### Computed volume per atom and Debye temperature for crystals that contain cobalt

Calculated values of volume per atom and Debye temperature for 13 crystals that contain cobalt are collected in the table. The calculations used PET-OMat-S in UPET 0.3.1.

\begin{tabular}{lrr}
\hline
crystal & volume per atom (Å³) & elastic Debye temperature (K) \\
\hline
CoNiRu (Imm2) & 11.614 & 495 \\
Co6PdRu (Pmm2) & 11.945 & 453 \\
Al8Co3Ni (Pm-3m) & 15.136 & 446 \\
CoIr (P4/mmm) & 12.610 & 422 \\
FeCoNiCu (Pmn2\_1) & 11.272 & 413 \\
Ti3Co (P4/mmm) & 15.027 & 409 \\
Co2NiRuSi8 (Cm) & 13.601 & 391 \\
FeCoPt2 (Pmm2) & 13.351 & 357 \\
CoPt6IrSi8 (Cm) & 14.756 & 354 \\
Nb2CoCuSn2 (P3m1) & 17.241 & 319 \\
CoCu2SnS4 (C2) & 19.761 & 315 \\
CoNi2AuSn4 (P2/m) & 18.767 & 248 \\
CoAu4 (I4/m) & 16.792 & 140 \\
\hline
\end{tabular}

At the top of the range, CoCu2SnS4 reaches a volume per atom of 19.761 Å³. At the bottom stands FeCoNiCu with 11.272 Å³. A tendency is clear: where the Debye temperature is higher, the volume per atom is mostly smaller. Compare Al8Co3Ni with FeCoPt2: Al8Co3Ni has the higher Debye temperature, 446 K against 357 K, and still its volume per atom (15.136 Å³) is larger than that of FeCoPt2 (13.351 Å³). A clear contrast appears between FeCoNiCu and Ti3Co: nearly equal in Debye temperature (413 K, 409 K), they differ in volume per atom (11.272 Å³, 15.027 Å³).